### Results for films that contain nitrogen: work function and density of states near the Fermi level

I have now computed work function and density of states near the Fermi level for 12 films that contain nitrogen with r2SCAN+SOC, running the unnamed code, and the results are collected in the following table. For the structures I used geometries previously relaxed with r2SCAN.

```
crystal	crystal structure	film	work function (eV)	DOS within 0.2 eV of the Fermi level (states/eV per atom)
Y4HfN5(110)	I4/m	16.0 Å	1.893	0.2
YZrN2(11-20)	R-3m	13.2 Å	2.295	0.3
ZrTiN2(110)	P4/mmm	11.0 Å	2.301	0.4
ZrHfTiN3(010)	Imm2	6.7 Å	2.305	0.4
Hf3CN2(001)	Immm	19.3 Å	2.749	0.3
Zr3NbC2N2(11-20)	R-3m	4.8 Å	3.069	0.4
Hf2AlN(11-20)	P6_3/mmc	7.9 Å	3.291	0.5
Ta2N(10-11)	P-31m	13.4 Å	3.656	0.5
TiNb2N3(010)	Cmcm	15.3 Å	3.709	0.4
NbN(11-20)	WC type	7.3 Å	4.108	0.5
TaMoN(101)	P4/nmm	5.7 Å	4.553	0.7
VWN2(100)	Imm2	7.0 Å	4.629	0.5
```

As far as I can see, the density of states near the Fermi level tends to follow the work function: where the work function is larger, the density of states near the Fermi level is usually higher too. The trend does not hold for Hf3CN2(001) and ZrTiN2(110). Although the work function of Hf3CN2(001) is larger (2.749 eV compared with 2.301 eV), its density of states near the Fermi level of 0.3 states/eV per atom is lower than the 0.4 states/eV per atom of ZrTiN2(110). The mean work function differs between the two groups, at 2.493 eV for the 4 crystals that contain zirconium and 3.574 eV for all others.